Listed below are 14 crystals that contain antimony. Their density, volume per atom and formation energy were calculated in VASP with PBEsol. Mean atomic mass comes from the formula alone.

```
crystal                density (g/cm³)  mean atomic mass (u)  volume per atom (Å³)  formation energy (eV/atom)
YSnSbS4 (I-4m2)                  4.457                  65.4                 24.36                      -0.899
Al3Ga3Sb4As2 (Cm)                4.766                  77.2                 26.91                      -0.161
Al3Ga3Sb4As2 (Pmm2)              4.779                  77.2                 26.84                      -0.169
Al2Ga2In4SbAs7 (Amm2)            5.167                  81.2                 26.09                      -0.239
GaIn4Sb3P2 (Imm2)                5.422                  95.6                 29.29                      -0.117
Ga5InSb2As4 (Pm)                 5.457                  83.9                 25.53                      -0.193
NbBiSb2O10 (Pm)                  5.907                  50.4                 14.16                      -1.478
PbBiSbTe4 (I-4m2)                7.186                 149.8                 34.61                      -0.096
Nb4SbAsP2 (Pc)                   7.591                  78.8                 17.23                      -0.724
AuSbAsI (R3m)                    8.243                 130.1                 26.21                       0.008
LaPd2Sb2 (P4/nmm)                8.877                 119.1                 22.27                      -0.913
AuPdSiSb (P3m1)                  9.831                 113.3                 19.14                      -0.170
Hf6FeSb2 (P-62m)                12.699                 152.3                 19.91                      -0.494
MnPt2Sb (Heusler)               14.274                 141.7                 16.49                      -0.166
```

AuSbAsI tops the table in formation energy with 0.008 eV/atom, and NbBiSb2O10 comes last with -1.478 eV/atom. Where volume per atom is larger, formation energy is mostly higher as well. YSnSbS4 and MnPt2Sb go against this. YSnSbS4 has the larger volume per atom (24.36 Å³ against 16.49 Å³) but a lower formation energy (-0.899 eV/atom against -0.166 eV/atom).